Fermi velocity and volume per atom across crystals of three elements

Below are Fermi velocity and volume per atom of 12 crystals of three elements. All values come from PBEsol calculations in VASP 6.6.1.

```
crystal                mean Fermi velocity (×10⁵ m/s)  volume per atom (Å³)
CdSiN2 (R-3m)                                     2.5                 15.14
ZnCoTe2 (R3m)                                     3.5                 25.03
GaCoSn (I4mm)                                     3.9                 16.80
HfNi2Sn (Heusler)                                 4.0                 14.85
MgCdTe2 (R-3m)                                    4.1                 26.53
GaIr2Pb (P-6m2)                                   4.5                 18.50
ScZnSb (half-Heusler)                             4.8                 21.70
MnPtSn (half-Heusler)                             5.1                 19.09
NbCrMo (P3m1)                                     6.4                 14.68
Cu2PSe (R-3m)                                     7.3                 14.81
GaCdCu (Pmmm)                                    10.5                 17.76
ZnGaCu (Pmmm)                                    10.8                 15.60
```

There is no evident relation between the Fermi velocity and the volume per atom among the crystals listed. Separating the 3 crystals that contain copper gives a mean Fermi velocity of 9.5 ×10⁵ m/s for them and 4.3 ×10⁵ m/s for the rest.